Table of maximum shift of a host atom and outward shift of the neighbours for a set of point defects in crystals that contain zinc

Calculations with rigid-ion Morse in LAMMPS 22 Jul 2025 have now been completed for 10 point defects in crystals that contain zinc, and the table presents the resulting maximum shift of a host atom and outward shift of the neighbours.

| crystal | crystal structure | defect | max. shift of a host atom (Å) | mean outward shift of neighbours (Å) |
|---|---|---|---|---|
| Zn2GeSnO6 | R3 | Ge-on-Sn antisite, cell of 40 atoms | 0.18 | -0.12 |
| ScZnAlO4 | Imma | Al-on-Sc antisite, cell of 28 atoms | 0.12 | -0.11 |
| MgZn5O6 | Cm | Mg-on-Zn antisite (site 5 of 5), cell of 24 atoms | 0.03 | 0.02 |
| MgZn3O4 | Amm2 | Mg-on-Zn antisite (site 1 of 2), cell of 32 atoms | 0.03 | 0.02 |
| MgZn2O3 | P3m1 | Zn-on-Mg antisite (site 2 of 2), cell of 36 atoms | 0.02 | -0.02 |
| MgZnSnO4 | Imma | Zn-on-Mg antisite, cell of 28 atoms | 0.02 | -0.02 |
| MgZnO2 | P3m1 | Mg-on-Zn antisite (site 1 of 2), cell of 32 atoms | 0.02 | 0.02 |
| Mg3Zn2O5 | C2/m | Mg-on-Zn antisite, cell of 30 atoms | 0.02 | 0.01 |
| Mg5Zn3O8 | C2/m | Mg-on-Zn antisite (site 1 of 2), cell of 32 atoms | 0.02 | 0.01 |
| Mg2ZnO3 | C2/m | Zn-on-Mg antisite, −1% biaxial strain in the (11-20) plane, cell of 24 atoms | 0.01 | -0.01 |

No clear relation between outward shift of the neighbours and maximum shift of a host atom is apparent in this table.